Ionisation energy, mean nearest-neighbour distance and minimum direct gap across films that contain arsenic

Values for ionisation energy, mean nearest-neighbour distance and minimum direct gap of 16 films that contain arsenic come from PBEsol calculations run in VASP 6.6.1.

| crystal | crystal structure | film | ionisation energy (eV) | mean nearest-neighbour distance (Å) | minimum direct gap (eV) |
|---|---|---|---|---|---|
| Al5As4P(100) | I-4m2 | 6.0 Å | 5.40 | 2.419 | 0.501 |
| In2AsP(110) | – | 9 Å, P at the surface | 5.12 | 2.564 | 0.888 |
| In5As2P3(100) | I-4m2 | 6.3 Å | 5.05 | 2.560 | 0.951 |
| Al2Ga3Sb4As(100) | Imm2 | 8.6 Å | 4.68 | 2.589 | 0.469 |
| Ga3In2As4P(100) | I-4m2 | 4.1 Å | 5.09 | 2.430 | 1.207 |
| Ga3SbAsP(010) | Cm | 4.1 Å | 5.17 | 2.372 | 1.549 |
| AlGaIn3As5(11-20) | R3m | 6.3 Å | 5.05 | 2.520 | 0.605 |
| Al4InAs3P2(11-20) | R3m | 6.0 Å | 5.40 | 2.410 | 0.355 |
| Ga4Sb3As(010) | Cm | 10.6 Å | 4.60 | 2.540 | 0.486 |
| Al2BAsP2(100) | Imm2 | 9.2 Å | 5.55 | 2.110 | 0.991 |
| B5SbAs4(11-20) | R3m | 3.4 Å | 5.26 | 1.996 | 1.369 |
| Al5AsP2N2(11-20) | R3m | 5.4 Å | 5.19 | 2.104 | 0.537 |
| Al2Ga2InAs5(100) | I-4m2 | 4.1 Å | 5.19 | 2.423 | 1.341 |
| Al2AsP(11-20) | R3m | 11.8 Å | 5.50 | 2.372 | 1.414 |
| Ga3As2N(11-20) | P3m1 | 3.7 Å | 5.55 | 2.128 | 2.151 |
| Ga2AsP(100) | P-4m2 | 13.7 Å | 5.02 | 2.378 | 1.047 |

Al2Ga3Sb4As(100) tops the table in mean nearest-neighbour distance with 2.589 Å, while B5SbAs4(11-20) sits at the bottom with 1.996 Å. Where the mean nearest-neighbour distance is larger, the ionisation energy is mostly lower. In2AsP(110) breaks the pattern relative to Ga2AsP(100), with a larger mean nearest-neighbour distance (2.564 Å vs 2.378 Å) but a higher ionisation energy (5.12 eV vs 5.02 eV). Al5As4P(100) is likewise an exception. Compared with Ga3SbAsP(010), it has the larger mean nearest-neighbour distance (2.419 Å against 2.372 Å), while its ionisation energy (5.40 eV) is higher than that of Ga3SbAsP(010) (5.17 eV).